**Table of ionisation energy, electron affinity and surface energy for films with (010) faces**

In the following table you will find 11 films with (010) faces together with their ionisation energy, electron affinity and surface energy. All of these numbers were calculated with LDA in Quantum ESPRESSO.

\begin{tabular}{lrrrrr}
\hline
crystal & crystal structure & film & ionisation energy (eV) & electron affinity (eV) & surface energy (J/m²) \\
\hline
TaSeN(010) & P2\_1/c & 8.6 Å & 6.18 & 6.0 & 1.07 \\
Os2P2NCl(010) & Pc & 5.6 Å & 5.02 & 4.9 & 0.62 \\
ZrTiO4(010) & Pc & 14.8 Å & 7.52 & 4.8 & 1.39 \\
Al2Ga3P5(010) & Cm & 7.7 Å & 5.68 & 4.5 & 1.03 \\
ZnCd2Hg3Te6(010) & Cm & 6.7 Å & 5.40 & 4.1 & 0.29 \\
KNO3(010) & Pnma & 10.6 Å & 6.39 & 4.0 & 0.35 \\
AlIn2As2P(010) & Cm & 4.1 Å & 5.53 & 3.9 & 0.64 \\
BaZn2As2(010) & Pnma & 4.2 Å & 4.00 & 3.1 & 0.76 \\
CsPbBr3(010) & Pnma & 9.0 Å & 6.06 & 3.0 & 0.26 \\
ZrHfO4(010) & Pmmn & 3.5 Å & 6.32 & 2.7 & 1.21 \\
LaYO3(010) & P2\_1/m & 5.6 Å & 4.09 & 1.6 & 1.46 \\
\hline
\end{tabular}

If I sort the crystals by electron affinity, the ionisation energies show no clear pattern along the list. The 3 crystals that contain nitrogen have a mean electron affinity of 5.0 eV, the others one of 3.5 eV. I find the largest electron affinity for TaSeN(010), 6.0 eV, and the smallest for LaYO3(010), 1.6 eV.